Table of defect formation energy and gap between filled and empty levels for point defects in crystals that contain silicon

The table below gives the defect formation energy and gap between filled and empty levels of 19 point defects in crystals that contain silicon, as calculated with PBEsol in Quantum ESPRESSO 7.5.

```
crystal     crystal structure                                                                     defect  defect formation energy (eV)  gap between filled and empty levels (eV)
SiGe5N8                  R-3m                                 Ge vacancy (4-fold site), cell of 27 atoms                         8.341                                      0.00
Zr2HfSiO8                 I-4                                  O vacancy (4-fold site), cell of 23 atoms                         5.835                                      2.15
Na2SiO3                Cmc2_1                                  O vacancy (4-fold site), cell of 35 atoms                         5.800                                      3.38
SrSiN2                 P2_1/c                                               Sr vacancy, cell of 31 atoms                         5.783                                      0.00
Si5PbC6                    Cm                                 Si vacancy (site 4 of 5), cell of 23 atoms                         5.616                                      0.08
SiO2                 P4_2/mnm                                           F interstitial, cell of 25 atoms                         5.327                                      1.11
Zr2SiGeO8                 I-4                                 O vacancy (next to 1 Ge), cell of 23 atoms                         3.898                                      2.77
Zr3Si3N8                   R3                                 N vacancy (next to 1 Si), cell of 27 atoms                         3.307                                      0.31
SiGe                     Imm2        Ge vacancy, −1% biaxial strain in the (001) plane, cell of 31 atoms                         3.115                                      0.00
LiSi2N3                Cmc2_1                                           H interstitial, cell of 37 atoms                         2.856                                      0.72
Ge2SiN4                    Pm                                  N vacancy (site 6 of 8), cell of 27 atoms                         2.624                                      0.00
SiS2                    I-42d                                         Si-on-S antisite, cell of 24 atoms                         2.469                                      0.58
Si3Ge4                    R3m                                 Ge vacancy (site 6 of 8), cell of 41 atoms                         2.203                                      0.00
Si3SnO8                    C2                                          Sn interstitial, cell of 25 atoms                         0.712                                      2.96
CdSi2SnO6                C2/c                                        Si-on-Cd antisite, cell of 40 atoms                         0.642                                      2.10
Al2Ga2SiO8               C2/m                                          Li interstitial, cell of 40 atoms                         0.551                                      0.00
SiC3                    P-4m2  C-on-Si antisite, +1% biaxial strain in the (001) plane, cell of 32 atoms                         0.149                                      1.48
Si13Ge                     Cm                         Ge-on-Si antisite (site 1 of 13), cell of 42 atoms                        -0.002                                      0.48
Si8GeSn3                   Cm                          Ge-on-Sn antisite (site 2 of 3), cell of 36 atoms                        -0.313                                      0.00
```

Within this set of crystals, the gap between filled and empty levels shows no evident dependence on the defect formation energy. Although the defect formation energy of the O vacancy in Na2SiO3 (5.800 eV) is close to that of the Sr vacancy in SrSiN2 (5.783 eV), their gaps between filled and empty levels differ markedly: 3.38 eV against 0.00 eV. The highest defect formation energy in the table belongs to the Ge vacancy in SiGe5N8 (8.341 eV). The lowest is that of the Ge-on-Sn antisite in Si8GeSn3 (-0.313 eV). Of the crystals listed, 3 contain tin. Their mean defect formation energy is 0.347 eV, compared with 3.617 eV for the others. The defects are neutral, and their energies refer to atoms exchanged with the pure elements.